Using SIESTA and PBE, the minimum direct gap and effective electron mass were calculated for 9 crystals of space group Pm that contain oxygen. The results are tabulated below. Before these calculations, all structures were relaxed with PBEsol. Unlike the other columns, the mean atomic mass is obtained from the formula rather than from the calculations.

| crystal | mean atomic mass (u) | minimum direct gap (eV) | electron mass (mₑ) |
|---|---|---|---|
| AlIn3O6 | 46.7 | 0.807 | 0.2 |
| Lu3AlO6 | 64.8 | 2.115 | 0.4 |
| ZnBe2CdO4 | 32.5 | 1.512 | 0.3 |
| Ta3NbO10 | 56.8 | 2.721 | 0.6 |
| HfSi2GeO8 | 36.3 | 1.839 | 0.6 |
| WSnO5 | 54.6 | 0.830 | 0.4 |
| Na2H2SO | 16.0 | 3.245 | 0.4 |
| BaSn2PbO6 | 67.8 | 0.894 | 0.2 |
| Mg3Cd5O8 | 47.7 | 0.643 | 0.2 |

The effective electron masses and minimum direct gaps broadly follow each other: where the effective electron mass is larger, the minimum direct gap is mostly larger too. A case that does not fit is the comparison of HfSi2GeO8 (effective electron mass 0.6 mₑ, minimum direct gap 1.839 eV) with Na2H2SO (effective electron mass 0.4 mₑ, minimum direct gap 3.245 eV), where the larger effective electron mass is accompanied by a smaller minimum direct gap. The minimum direct gap is largest for Na2H2SO and smallest for Mg3Cd5O8, with values of 3.245 eV and 0.643 eV respectively.